Calculated band gap on the k-point mesh, net spin moment per atom and formation energy for crystals of four elements

For 9 crystals of four elements, the band gap on the k-point mesh, net spin moment per atom and formation energy were calculated with PBE+U in VASP 6.6.1. The results are given below. Zero stands for any gap under 0.1 eV. The column for mean atomic mass is derived from the formula of each crystal and involves no calculation.

| crystal | structure | gap on the k-point mesh (eV) | net moment per atom (μB) | formation energy (eV/atom) | mean atomic mass (u) |
|---|---|---|---|---|---|
| Mn2Hg2OF6 | Fd-3m | 0.0 | 0.89 | −2.210 | 58 |
| GdTl9Te4Se2 | I4/m | 0.5 | 0.44 | −0.675 | 167 |
| CrAg2SnO5 | P1 | 0.3 | 0.22 | −1.289 | 52 |
| NaSrV2F11 | I4/m | 2.1 | 0.13 | −3.165 | 28 |
| Ba4NbNiO8 | Cmmm | 0.0 | 0.07 | −2.813 | 59 |
| Li4VAg3O6 | R3 | 0.8 | 0.00 | −1.521 | 36 |
| LiCrSbO4 | P4_322 | 0.8 | 0.00 | −1.991 | 35 |
| RbCoSnF7 | Cmcm | 2.6 | 0.00 | −2.737 | 40 |
| RbFeSiO4 | Pna2_1 | 3.2 | 0.00 | −2.512 | 33 |

Ranked by net spin moment per atom, the crystals largely fall in the reverse order in band gap on the k-point mesh, but the match is not exact. GdTl9Te4Se2 is an exception to this: its net spin moment per atom is larger than that of Ba4NbNiO8 (0.44 μB against 0.07 μB), yet its band gap on the k-point mesh is larger (0.5 eV against 0.0 eV).